### Computed density and volume per atom for crystals of two elements

For 6 crystals of two elements, the table gives the density and volume per atom as obtained from SCAN+rVV10 calculations carried out with VASP 6.6.1. No calculation enters the mean atomic mass. It follows from the formula of each crystal.

| crystal | mean atomic mass (u) | density (g/cm³) | volume per atom (Å³) |
|---|---|---|---|
| CrTe2 (CdI2 type) | 102.40 | 6.60 | 25.766 |
| MgTe (wurtzite) | 75.95 | 3.78 | 33.359 |
| Ta2S5 (Cmmm) | 74.60 | 5.14 | 24.104 |
| CdO (wurtzite) | 64.20 | 6.56 | 16.251 |
| CoCl2 (R-3m) | 43.28 | 3.51 | 20.469 |
| BN (P-6m2) | 12.41 | 2.35 | 8.754 |

On the whole, the volume per atom is larger where the mean atomic mass is higher. CrTe2 and MgTe show that the rule can fail. The mean atomic mass is higher for CrTe2 (102.40 u) than for MgTe (75.95 u), whereas the volume per atom is smaller for CrTe2 (25.766 Å³) than for MgTe (33.359 Å³). The largest volume per atom in the table belongs to MgTe (33.359 Å³), the smallest to BN (8.754 Å³).